**Density and volume per atom of crystals of two elements**

The table below lists the density and volume per atom of 7 crystals of two elements, as calculated with PBE in the unnamed plane-wave code.

```
crystal  structure  density (g/cm³)  volume per atom (Å³)
La2O3         P4mm              5.6                 19.48
SiO2      fluorite              4.2                  8.01
AlSn       WC type              4.8                 25.35
MoH3         P-6m2              5.9                  6.95
AlH3      I4_1/amd              1.3                  9.93
Ta2N            P1             15.3                 13.62
NaZr     CsCl type              3.9                 24.39
```

The largest volume per atom is found for AlSn and the smallest for MoH3. Knowing the volume per atom of a crystal in this table does not allow a reliable estimate of its density. The density of a crystal follows from two quantities: the mean atomic mass and the volume per atom. Their ratio, with u and Å³ as units, times 1.6605 gives the density in g/cm³.